# Calculated surface energy and mean nearest-neighbour distance for films with (10-10) faces

The table below gives the surface energy and mean nearest-neighbour distance of 14 films with (10-10) faces, calculated with MACE-MPA-0+D3(BJ) in MACE.

| crystal | crystal structure | film | surface energy (J/m²) | mean nearest-neighbour distance (Å) |
|---|---|---|---|---|
| InCuO2(10-10) | R-3m | 3.8 Å | 1.220 | 1.93 |
| AlIn5N6(10-10) | P31m | 15.6 Å | 1.671 | 2.04 |
| ScAl2Ga3N6(10-10) | P31m | 4.8 Å | 2.231 | 1.86 |
| AlN(10-10) | wurtzite | 13.5 Å | 2.486 | 1.86 |
| InN(10-10) | wurtzite | 9.2 Å | 1.558 | 2.13 |
| MgS(10-10) | P6_3mc | 7.0 Å | 0.784 | 2.39 |
| LaCuO2(10-10) | R-3m | 7.8 Å | 1.675 | 1.90 |
| SiO2(10-10) | P3_121 | 5.7 Å | 2.024 | 1.59 |
| CdTe(10-10) | wurtzite | 12.1 Å | 0.302 | 2.80 |
| ZnTe(10-10) | wurtzite | 3.7 Å | 0.343 | 2.61 |
| CdO(10-10) | wurtzite | 9.4 Å | 0.913 | 2.16 |
| InP(10-10) | wurtzite | 10.9 Å | 0.720 | 2.53 |
| In6SbAs2P3(10-10) | P31m | 12.8 Å | 0.625 | 2.58 |
| CaMgO2(10-10) | R-3m | 4.6 Å | 2.013 | 2.06 |

In most cases, going to a crystal with a higher surface energy brings a smaller mean nearest-neighbour distance. The tendency does not hold everywhere. Take CaMgO2(10-10) and InCuO2(10-10): CaMgO2(10-10) has the higher surface energy, 2.013 J/m² against 1.220 J/m², but its mean nearest-neighbour distance of 2.06 Å is larger than the 1.93 Å of InCuO2(10-10).

If we sort the table by surface energy, AlN(10-10) comes out on top with 2.486 J/m² and CdTe(10-10) at the bottom with 0.302 J/m². If we split the table, the 3 crystals that contain aluminium average 2.129 J/m² in surface energy, and the rest average 1.107 J/m².